The table lists the density of states near the Fermi level and lattice parameter a of 8 crystals of space group I4/mmm, calculated with TPSS in VASP.

```
crystal	DOS within 0.2 eV of the Fermi level (states/eV per atom)	a (Å)
HfAl3	0.293	3.974
Sn	0.548	3.962
TaPd3	0.358	3.901
TaGa3	0.195	3.794
TaNi3	0.375	3.602
Ir	1.172	3.328
AgSn2	0.395	3.246
MoSi2	0.085	3.195
```

In this set of crystals, lattice parameter a and density of states near the Fermi level appear to be unrelated. The density of states near the Fermi level is highest for Ir (1.172 states/eV per atom) and lowest for MoSi2 (0.085 states/eV per atom).